## Calculated density and volume per atom of crystals that contain arsenic

I have now computed density and volume per atom for 16 crystals that contain arsenic with PBEsol, running SIESTA, and the results are collected in the following table.

| crystal | structure | density (g/cm³) | volume per atom (Å³) |
|---|---|---|---|
| AlGa3InAs4P | Cm | 4.787 | 23.65 |
| CsHg4As3 | P4/mmm | 9.300 | 25.89 |
| WAs2 | C2/m | 10.847 | 17.03 |
| BaNi2GeAs | Cm | 6.944 | 19.24 |
| LiAsO3 | R-3 | 4.385 | 9.84 |
| Li4GaIn2As | R-3m | 4.807 | 17.36 |
| CdSnAs2 | I-42d | 5.544 | 28.53 |
| Al2GaAsP2 | Imm2 | 3.366 | 21.42 |
| V3In3As8 | Pm | 5.446 | 23.89 |
| CsSn4As3 | P4/mmm | 5.374 | 32.15 |
| BaCaMg4As4 | P2/m | 3.801 | 25.09 |
| TaAs | WC type | 12.370 | 17.17 |
| K2NaAs | P6_3/mmc | 2.298 | 31.81 |
| In5As3P2 | R3m | 5.215 | 27.41 |
| Ga3AsP2 | I-4m2 | 4.496 | 21.30 |
| AlGaIn2AsN3 | Cm | 5.879 | 15.65 |

In this table, the density and the volume per atom show no clear connection. The density follows from two quantities, the mean atomic mass and the volume per atom. Dividing the first (in u) by the second (in Å³) and multiplying by 1.6605 gives g/cm³. Among these results, K2NaAs has the lowest density (2.298 g/cm³) and TaAs the highest density (12.370 g/cm³).